We calculated the minimum direct gaps of 11 crystals of space group R-3 that contain oxygen with PBEsol, using GPAW 26.7.0, and collected the results in the table. All structures had first been relaxed with a separate method, PBE. The mean atomic mass is not a calculated result. It follows directly from the formula.

| crystal | mean atomic mass (u) | minimum direct gap (eV) |
|---|---|---|
| MgSiO3 | 20.08 | 5.9 |
| Li8HfO6 | 22.00 | 5.4 |
| Ba2MgB6O12 | 26.47 | 5.4 |
| AlGaO3 | 28.94 | 3.8 |
| MgGeO3 | 28.99 | 3.7 |
| ScGaO3 | 32.54 | 4.3 |
| CaPtB2O6 | 35.28 | 2.3 |
| MgSnO3 | 38.20 | 2.7 |
| KSbO3 | 41.77 | 2.8 |
| Ba2TaBiO6 | 76.06 | 2.5 |
| Tl6TeO6 | 111.53 | 1.5 |

Start with the extremes: the minimum direct gap is largest for MgSiO3, at 5.9 eV, and smallest for Tl6TeO6, at 1.5 eV. In most cases a crystal with a larger minimum direct gap than another has a lower mean atomic mass. An exception is KSbO3: its minimum direct gap is larger than that of CaPtB2O6 (2.8 eV against 2.3 eV), yet its mean atomic mass is higher (41.77 u against 35.28 u).